## Calculated maximum zone-centre phonon frequency without LO shift and elastic constant C12 for crystals of three elements

MACE 0.3.16 was used to calculate the maximum zone-centre phonon frequency without LO shift and elastic constant C12 of 8 crystals of three elements with MACE-MPA-0+D3(BJ), and the results were entered in the table.

```
crystal   structure  max. phonon at Γ, no LO shift (cm⁻¹)  C12 (GPa)
Si4SnC5        P3m1                                   847      114.0
GaSiO3        P-31m                                   774      109.0
LuGaO3          R3c                                   636      160.1
ScInN2          R3m                                   563      106.7
Na3AgO2        R-3m                                   485       40.1
Sn5Se2S8       P3m1                                   347       43.5
Zr2SeS3       P-3m1                                   316       27.2
AlIn3Bi4       P3m1                                   243       33.9
```

A higher elastic constant C12 mostly went together with a higher maximum zone-centre phonon frequency without LO shift. Not every crystal followed this tendency. LuGaO3, with an elastic constant C12 of 160.1 GPa, had a higher elastic constant C12 than Si4SnC5 (114.0 GPa), yet its maximum zone-centre phonon frequency without LO shift of 636 cm⁻¹ was lower than the 847 cm⁻¹ of Si4SnC5. No crystal in the table exceeded Si4SnC5 in maximum zone-centre phonon frequency without LO shift, which came to 847 cm⁻¹, and none fell below AlIn3Bi4, at 243 cm⁻¹.